### Calculated mean nearest-neighbour distance, density and Fermi velocity of crystals of space group P-6m2

We report the mean nearest-neighbour distance, density and Fermi velocity of 8 crystals of space group P-6m2, calculated at the PBE level with GPAW. The column for mean atomic mass is taken from the formula and is not a result of the calculations.

| crystal | mean atomic mass (u) | mean nearest-neighbour distance (Å) | density (g/cm³) | mean Fermi velocity (×10⁵ m/s) |
|---|---|---|---|---|
| Cd2TeSe | 107.8 | 2.95 | 6.797 | 3.7 |
| LaInGe | 108.8 | 2.92 | 6.814 | 4.8 |
| LaGaGe | 93.8 | 2.78 | 6.557 | 4.3 |
| LaAlGe | 79.5 | 2.78 | 5.544 | 3.7 |
| Mn2PI | 66.9 | 2.61 | 5.547 | 2.8 |
| TiWSi2 | 72.0 | 2.60 | 7.958 | 4.4 |
| VWN2 | 65.7 | 2.13 | 11.404 | 4.3 |
| OsBC | 71.0 | 1.94 | 12.576 | 5.4 |

The highest Fermi velocity in the table belongs to OsBC (5.4 ×10⁵ m/s), and the lowest to Mn2PI (2.8 ×10⁵ m/s). A higher Fermi velocity is, for the most part, accompanied by a higher density. LaInGe and VWN2 run counter to this tendency. The Fermi velocity of LaInGe (4.8 ×10⁵ m/s) exceeds that of VWN2 (4.3 ×10⁵ m/s), whereas the density of LaInGe (6.814 g/cm³) is lower than that of VWN2 (11.404 g/cm³). A monotonic increase in the Fermi velocity is found for LaAlGe 3.7 ×10⁵ m/s, LaGaGe 4.3 ×10⁵ m/s, LaInGe 4.8 ×10⁵ m/s, whose members differ by one element from the same group.